Here are 9 crystals of space group Cmcm that contain oxygen, each with its mean nearest-neighbour distance, effective hole mass and band gap as calculated with PBE in the unnamed code. PBE usually gives band gaps that are smaller than the measured ones.

| crystal | mean nearest-neighbour distance (Å) | hole mass (mₑ) | band gap (eV) |
|---|---|---|---|
| AsPO4 | 1.64 | 0.6 | 1.42 |
| Na2SO4 | 1.75 | 3.8 | 4.94 |
| CdSeO4 | 1.77 | 1.7 | 1.79 |
| Ag2SiO3 | 1.82 | 1.2 | 1.03 |
| Na2WO4 | 1.95 | 4.1 | 4.48 |
| Te6Br2O11 | 2.06 | 1.2 | 2.55 |
| WPb3BrClO5 | 2.27 | 0.9 | 2.53 |
| ScBiSeO2 | 2.35 | 0.5 | 0.95 |
| La2PbO4 | 2.40 | 1.2 | 2.74 |

The effective hole mass mostly goes up with the band gap. Te6Br2O11 and CdSeO4 go against this. Te6Br2O11 has the larger band gap (2.55 eV against 1.79 eV), yet its effective hole mass is smaller (1.2 mₑ against 1.7 mₑ). WPb3BrClO5 and Ag2SiO3 are another exception. WPb3BrClO5 has the larger band gap (2.53 eV against 1.03 eV), yet its effective hole mass is smaller than that of Ag2SiO3: 0.9 mₑ against 1.2 mₑ.